Table 1 lists the maximum zone-centre phonon frequency without LO shift, lattice parameter a and minimum optical phonon frequency of 8 crystals of space group P-43m that contain sulfur. I calculated all values with PET-OMat-S in UPET.

| crystal | max. phonon at Γ, no LO shift (cm⁻¹) | a (Å) | min. optical phonon at Γ (cm⁻¹) |
|---|---|---|---|
| BeBi3PS4 | 598 | 6.0724 | -153.44 |
| Hg4Se3S | 213 | 6.2034 | 20.43 |
| Mg3Ag2S4 | 313 | 5.8906 | 55.75 |
| ZnCd3S4 | 282 | 5.8120 | 56.31 |
| Y3BePS4 | 600 | 5.8910 | 64.79 |
| Zn4Se3S | 268 | 5.6659 | 72.64 |
| TaCu3S4 | 412 | 5.5301 | 82.31 |
| Be4Se3S | 611 | 5.1033 | 142.37 |

The lattice parameter a ranges from 5.1033 Å for Be4Se3S to 6.2034 Å for Hg4Se3S. Crystals with a larger lattice parameter a tend to have a lower minimum optical phonon frequency, although the trend is not strict. The trend breaks down for Hg4Se3S relative to BeBi3PS4. Its lattice parameter a is larger, at 6.2034 Å against 6.0724 Å, but its minimum optical phonon frequency is higher, at 20.43 cm⁻¹ against -153.44 cm⁻¹. The table reports imaginary phonon frequencies with a negative sign. As I interpret them, these frequencies mean that the structure is not stable in this form.